The table holds calculated volumes per atom. It covers 10 crystals that contain sulfur. The calculations used Stillinger-Weber in LAMMPS. The mean atomic mass is taken directly from the formula.

```json
[
  {"crystal": "HgS", "structure": "P4_2/mnm", "volume per atom (Å³)": 27.1, "mean atomic mass (u)": 116},
  {"crystal": "CdHgSeS", "structure": "P222_1", "volume per atom (Å³)": 26.4, "mean atomic mass (u)": 106},
  {"crystal": "Cd3HgSeS3", "structure": "Pm", "volume per atom (Å³)": 25.6, "mean atomic mass (u)": 89},
  {"crystal": "Cd5SeS4", "structure": "I-4m2", "volume per atom (Å³)": 25.4, "mean atomic mass (u)": 77},
  {"crystal": "ZnCd2Se2S", "structure": "Cm", "volume per atom (Å³)": 25.0, "mean atomic mass (u)": 80},
  {"crystal": "ZnCdSeS", "structure": "Pm", "volume per atom (Å³)": 23.7, "mean atomic mass (u)": 72},
  {"crystal": "Zn2Cd2SeS3", "structure": "Pm", "volume per atom (Å³)": 22.9, "mean atomic mass (u)": 66},
  {"crystal": "Zn7HgSe2S6", "structure": "Cm", "volume per atom (Å³)": 21.3, "mean atomic mass (u)": 63},
  {"crystal": "Zn7HgSeS7", "structure": "Pm", "volume per atom (Å³)": 20.9, "mean atomic mass (u)": 60},
  {"crystal": "Zn3SeS2", "structure": "R3m", "volume per atom (Å³)": 20.9, "mean atomic mass (u)": 57}
]
```

The mean volume per atom is 22.4 Å³ for the 6 crystals that contain zinc, and 26.1 Å³ for the rest. There is a positive tendency. Where the mean atomic mass is higher, the volume per atom is mostly larger too. Compare ZnCd2Se2S and Cd5SeS4. The mean atomic mass of ZnCd2Se2S is higher: 80 u against 77 u. But its volume per atom is smaller: 25.0 Å³ against 25.4 Å³.